For 15 crystals of space group P4/mmm we have calculated the elastic constant C13, Poisson's ratio and minimum optical phonon frequency with CHGNet 0.3.0, using the chgnet package, and the results are collected in the following table.

| crystal | C13 (GPa) | Poisson's ratio | min. optical phonon at Γ (cm⁻¹) |
|---|---|---|---|
| WMoO6 | 49 | 0.296 | −196 |
| CrMoO6 | 28 | 0.291 | −257 |
| SrCoCO2 | 73 | 0.333 | −405 |
| CrReO6 | 26 | 0.278 | −380 |
| Sr2TiMnO6 | 89 | 0.271 | −58 |
| Sr2HfMnO6 | 72 | 0.277 | −51 |
| Ba2VNiO6 | 88 | 0.314 | −265 |
| NbPbNO2 | 128 | 0.346 | −398 |
| SrTiAl2O6 | 129 | 0.299 | −422 |
| FeNi | 104 | 0.376 | 129 |
| MoTeO6 | 28 | 0.264 | −158 |
| Ba2VFeO6 | 89 | 0.292 | −272 |
| Sr2MnSnO6 | 76 | 0.282 | −230 |
| La2ScFeO6 | 105 | 0.323 | −264 |
| MoTe2O9 | 16 | 0.259 | −142 |

The Poisson's ratio tends to follow the elastic constant C13. Crystals whose elastic constant C13 is higher mostly show a higher Poisson's ratio, though not in every case. Compare Sr2TiMnO6 with WMoO6. The elastic constant C13 is 89 GPa for Sr2TiMnO6 and 49 GPa for WMoO6, so that of Sr2TiMnO6 is higher. Even so, the Poisson's ratio of Sr2TiMnO6, 0.271, is lower than that of WMoO6, 0.296.

Ba2VFeO6 and SrCoCO2 also do not follow the tendency. With 89 GPa, the elastic constant C13 of Ba2VFeO6 is higher than the 73 GPa of SrCoCO2, while the Poisson's ratio of Ba2VFeO6, 0.292, is lower than that of SrCoCO2, 0.333. Among the 4 crystals that contain molybdenum, the mean elastic constant C13 is 30 GPa. The remaining crystals have a mean of 89 GPa. Of all the crystals in the table, SrTiAl2O6 has the highest elastic constant C13, 129 GPa, and MoTe2O9 the lowest, 16 GPa. Negative values among the phonon frequencies above are the customary way of writing imaginary frequencies. When one appears, we conclude that the structure is not stable in this form.